Volume per atom, formation energy, maximum zone-centre phonon frequency without LO shift and minimum optical phonon frequency of crystals of space group P3m1

Listed below are the volume per atom, formation energy, maximum zone-centre phonon frequency without LO shift and minimum optical phonon frequency of 10 crystals of space group P3m1, as calculated using PBE and the SIESTA 5.4.2 code.

| crystal | volume per atom (Å³) | formation energy (eV/atom) | max. phonon at Γ, no LO shift (cm⁻¹) | min. optical phonon at Γ (cm⁻¹) |
|---|---|---|---|---|
| MgCuNF | 14.082 | -0.745 | 658 | -81 |
| MgHg3O4 | 16.672 | -0.912 | 550 | -26 |
| Hg4SeS3 | 27.062 | -0.427 | 295 | 28 |
| La2MgAu2Sn | 26.724 | -0.653 | 234 | 39 |
| In3AsP2 | 27.777 | -0.227 | 311 | 42 |
| Zn2TeSe | 26.408 | -0.488 | 212 | 46 |
| Al3SbAs2 | 25.912 | -0.366 | 363 | 54 |
| Ga2PN | 16.431 | -0.260 | 536 | 92 |
| MgGeSbN | 21.761 | -0.173 | 610 | 106 |
| CaGaSnH | 20.891 | -0.413 | 1222 | 115 |

The largest volume per atom in the table is that of In3AsP2, at 27.777 Å³, whereas MgCuNF, at 14.082 Å³, has the smallest. The maximum zone-centre phonon frequency without LO shift tends to be lower where the volume per atom is larger, although the trend is not strict. One departure from the trend involves In3AsP2 and Zn2TeSe: In3AsP2 has the larger volume per atom of the two (27.777 Å³ versus 26.408 Å³) but the higher maximum zone-centre phonon frequency without LO shift (311 cm⁻¹ versus 212 cm⁻¹). A further exception is found for MgGeSbN and Ga2PN. Although MgGeSbN has the larger volume per atom (21.761 Å³ against 16.431 Å³), its maximum zone-centre phonon frequency without LO shift is higher than that of Ga2PN (610 cm⁻¹ against 536 cm⁻¹). The 3 crystals that contain nitrogen have a mean volume per atom of 17.425 Å³, compared with 24.492 Å³ for the remainder. The table reports imaginary phonon frequencies as negative numbers. Where such a value occurs, the corresponding structure is not stable in this form.